### Results for crystals of four elements: formation energy, effective hole mass and mean nearest-neighbour distance

For 7 crystals of four elements we compute the formation energy, effective hole mass and mean nearest-neighbour distance with r2SCAN in VASP. The table gives the values. The formula fixes the mean atomic mass, so this column is not a calculated result.

| crystal | formation energy (eV/atom) | hole mass (mₑ) | mean nearest-neighbour distance (Å) | mean atomic mass (u) |
|---|---|---|---|---|
| AlIn2As2P (Imm2) | -0.47 | 0.2 | 2.4801 | 72.9 |
| Pb2Sb2Te3S2 (Cm) | -0.28 | 0.2 | 2.7786 | 122.8 |
| Cd2SiGeP4 (I-4) | -0.22 | 0.3 | 2.3422 | 56.2 |
| Sc3Al2GaN6 (Cm) | -1.54 | 0.6 | 1.9494 | 28.5 |
| MgZn6CdO8 (Pm) | -1.74 | 0.7 | 1.9835 | 41.1 |
| Sc4Cu3AgO8 (R-3m) | -2.59 | 1.0 | 1.9371 | 37.9 |
| Lu2Y2S5O (C2) | -2.55 | 1.1 | 2.4762 | 70.4 |

The effective hole mass and the formation energy tend to run in opposite directions: where the effective hole mass is larger, the formation energy is usually lower. Cd2SiGeP4 departs from this tendency. Its effective hole mass is larger than that of AlIn2As2P (0.3 mₑ against 0.2 mₑ), but its formation energy is higher (-0.22 eV/atom against -0.47 eV/atom). Grouping the 3 crystals that contain oxygen gives a mean effective hole mass of 0.9 mₑ. Outside this group the mean is 0.3 mₑ.